Calculated formation energies for 11 crystals of space group R-3m are tabulated here. Method: PBEsol, program: GPAW 26.7.0. Mean atomic mass comes from the formula alone, not from the calculations.

<table>
<tr><th>crystal</th><th>mean atomic mass (u)</th><th>formation energy (eV/atom)</th></tr>
<tr><td>NaCoO2</td><td>28.48</td><td>−1.354</td></tr>
<tr><td>NaAg4Sb2</td><td>99.71</td><td>−0.082</td></tr>
<tr><td>TaV</td><td>115.95</td><td>0.346</td></tr>
<tr><td>Sc2BiP</td><td>82.47</td><td>−1.134</td></tr>
<tr><td>SrLi2Ga</td><td>42.81</td><td>−0.174</td></tr>
<tr><td>AgW3</td><td>164.85</td><td>0.460</td></tr>
<tr><td>Ti2Fe4GeC</td><td>50.47</td><td>−0.039</td></tr>
<tr><td>MnNiTe2</td><td>92.21</td><td>0.015</td></tr>
<tr><td>Y2Fe17C3</td><td>52.87</td><td>−0.098</td></tr>
<tr><td>MgCoO2</td><td>28.81</td><td>−1.662</td></tr>
<tr><td>GeSnO2</td><td>55.83</td><td>−0.783</td></tr>
</table>

The mean atomic mass and the formation energy tend to rise together, with some exceptions. Sc2BiP and Ti2Fe4GeC run against this: Sc2BiP has the higher mean atomic mass (82.47 u against 50.47 u), yet its formation energy is lower, −1.134 eV/atom against −0.039 eV/atom. The formation energy spans −1.662 eV/atom (MgCoO2) to 0.460 eV/atom (AgW3). Crystals that contain oxygen, 3 in all, show a mean formation energy of −1.266 eV/atom. For the others the mean is −0.088 eV/atom.